Computed lattice parameter a and minimum direct gap for crystals of space group Pm-3m

Calculations with PBE in ABINIT have now been completed for 9 crystals of space group Pm-3m, and the table presents the resulting lattice parameter a and minimum direct gap.

```
crystal	a (Å)	minimum direct gap (eV)
K3AuO	5.322	0.619
YAl3N4	4.389	1.397
Mg3SbH3	5.249	1.523
Na3BrO	4.608	1.883
Na3IO	4.738	1.996
Na3ClO	4.537	2.059
Mg3AsH3	4.937	2.172
Mg3H3N	4.222	3.493
Li4Br3Cl	5.429	5.188
```

A comparison of minimum direct gap and lattice parameter a across the table reveals no clear trend. In the series Na3ClO 2.059 eV, Na3BrO 1.883 eV, Na3IO 1.996 eV, only one element changes, moving down a single group of the periodic table, yet the minimum direct gap does not change in one direction throughout.